### Films that contain niobium: calculated surface energy, work function and mean nearest-neighbour distance

The table below lists the surface energy, work function and mean nearest-neighbour distance of 10 films that contain niobium, calculated with PBEsol in GPAW 26.7.0.

| crystal | crystal structure | film | surface energy (J/m²) | work function (eV) | mean nearest-neighbour distance (Å) |
|---|---|---|---|---|---|
| Ta2NbC3(010) | Immm | 4.4 Å | 1.9 | 3.42 | 2.1330 |
| NbAsP(100) | C2/m | 7.9 Å | 2.3 | 3.81 | 2.4241 |
| TaNbP2(010) | Pc | 4.7 Å | 2.3 | 4.75 | 2.4834 |
| Nb2MoSi6(001) | C222 | 13.1 Å | 2.4 | 3.95 | 2.5440 |
| TaNb(010) | Cmmm | 4.6 Å | 2.5 | 4.60 | 2.6738 |
| NbWSi2Ge2(010) | Cm | 6.6 Å | 2.5 | 4.57 | 2.5638 |
| NbP(110) | I4_1md | 8.2 Å | 2.5 | 4.01 | 2.4606 |
| NbAlN2(11-20) | R-3m | 8.7 Å | 2.9 | 3.64 | 2.0028 |
| NbW2Mo2(010) | Fmmm | 6.7 Å | 3.3 | 4.71 | 2.6908 |
| TaNbN2(100) | Imm2 | 4.4 Å | 3.4 | 4.04 | 2.0935 |

At 4.75 eV, the work function of TaNbP2(010) is the largest in the set. At the other end, Ta2NbC3(010) has a work function of 3.42 eV. There is a broad tendency for a larger work function to go with a larger mean nearest-neighbour distance. For TaNbP2(010) and TaNb(010) the pattern is reversed: TaNbP2(010) has the larger work function (4.75 eV vs 4.60 eV) but the smaller mean nearest-neighbour distance (2.4834 Å vs 2.6738 Å).